Below are the longitudinal speed of sound, lattice parameter c and density of 6 crystals of space group P3m1 that contain hydrogen. They were calculated with UPET, using PET-OMat-S.

| crystal | longitudinal speed of sound (km/s) | c (Å) | density (g/cm³) |
|---|---|---|---|
| Sr2PH | 3.7 | 6.9659 | 2.9 |
| Ca2PH | 4.5 | 6.4059 | 1.9 |
| Sr4AlGa3Si4H4 | 5.3 | 4.9388 | 3.8 |
| BaSiBH | 5.4 | 5.2319 | 4.5 |
| Sr4Al3GaSi4H4 | 5.6 | 4.9075 | 3.4 |
| MnMoH | 5.7 | 4.4393 | 8.7 |

A higher longitudinal speed of sound generally went together with a higher density. Ca2PH and Sr2PH did not follow this tendency. Ca2PH had the higher longitudinal speed of sound of the two (4.5 km/s against 3.7 km/s), but its density of 1.9 g/cm³ was lower than the 2.9 g/cm³ of Sr2PH. The calculated density was highest for MnMoH (8.7 g/cm³) and lowest for Ca2PH (1.9 g/cm³).